## Calculated degree of spin polarisation near the Fermi level, formation energy and Fermi velocity of crystals that contain mercury

Table 1 lists the degree of spin polarisation near the Fermi level, formation energy and Fermi velocity of 9 crystals that contain mercury, calculated at the PBE level with VASP 6.6.1.

| crystal | degree of spin polarisation (%) | formation energy (eV/atom) | mean Fermi velocity (×10⁵ m/s) |
|---|---|---|---|
| MnHgSi (half-Heusler) | 35.18 | 0.5736 | 5.2 |
| CuHg2Ru (P4/mmm) | 49.56 | 0.4554 | 4.0 |
| CoCuHg2 (P4/mmm) | 65.36 | 0.3739 | 2.8 |
| Mn2HgSn (Pmmm) | 44.31 | 0.2783 | 3.3 |
| Mn2HgGe (Pmmm) | 30.59 | 0.2094 | 2.9 |
| Mn2HgSi (P4/mmm) | 44.17 | 0.0618 | 3.3 |
| PrHg2 (P6/mmm) | 78.53 | −0.5056 | 1.6 |
| GdZnHgPt (F-43m) | 1.76 | −0.5276 | 6.9 |
| GdMgHgPt (F-43m) | 5.34 | −0.6806 | 6.6 |

At 78.53 %, the degree of spin polarisation near the Fermi level of PrHg2 is the highest in the table. That of GdZnHgPt, 1.76 %, is the lowest. Crystals with a higher degree of spin polarisation near the Fermi level tend to have a lower Fermi velocity. One departure from this trend involves CuHg2Ru and Mn2HgGe: although the degree of spin polarisation near the Fermi level of CuHg2Ru is higher (49.56 % versus 30.59 %), its Fermi velocity, 4.0 ×10⁵ m/s, is higher than that of Mn2HgGe, 2.9 ×10⁵ m/s.